The table below lists the transverse speed of sound, elastic constant C44, Young's modulus and formation energy of 14 crystals of space group I-4m2, all of which were calculated with PET-OMAD-S in UPET 0.3.1.

\begin{tabular}{lrrrr}
\hline
crystal & transverse speed of sound (km/s) & C44 (GPa) & Young's modulus (GPa) & formation energy (eV/atom) \\
\hline
In2BSb3 & 1.9 & 27.7 & 59.29 & 0.2647 \\
InB2P3 & 3.9 & 75.1 & 157.81 & -0.0746 \\
AlIn2Sb3 & 2.1 & 30.8 & 59.52 & -0.0821 \\
Hg5TeSe4 & 1.2 & 18.3 & 34.18 & -0.1824 \\
AlIn6N7 & 2.9 & 77.6 & 146.36 & -0.1900 \\
Al3Sb2As & 2.7 & 39.0 & 75.92 & -0.2001 \\
In2CuAsTe2 & 1.8 & 28.2 & 53.32 & -0.2079 \\
Be2HgTe2Se & 2.1 & 35.1 & 70.50 & -0.3309 \\
Cd3TeS2 & 1.7 & 18.9 & 39.86 & -0.5208 \\
MgCd2Te3 & 1.5 & 16.6 & 32.25 & -0.5260 \\
Al5AsP4 & 3.9 & 53.9 & 105.37 & -0.5383 \\
Zn3TeS2 & 2.4 & 36.6 & 74.49 & -0.6372 \\
YAl2In2N5 & 3.1 & 40.8 & 138.04 & -0.8010 \\
Al2GaN3 & 5.1 & 154.8 & 274.81 & -1.1834 \\
\hline
\end{tabular}

- The highest Young's modulus in the table belongs to Al2GaN3 (274.81 GPa), and the lowest to MgCd2Te3 (32.25 GPa).
- In most cases, the crystals whose elastic constant C44 is higher are also those whose Young's modulus is higher.
- Against this trend, AlIn6N7 combines a higher elastic constant C44 than InB2P3 (77.6 GPa versus 75.1 GPa) with a Young's modulus that is lower (146.36 GPa versus 157.81 GPa).
- If we group together the 3 crystals that contain nitrogen, their mean Young's modulus comes to 186.40 GPa, while the other crystals average 69.32 GPa.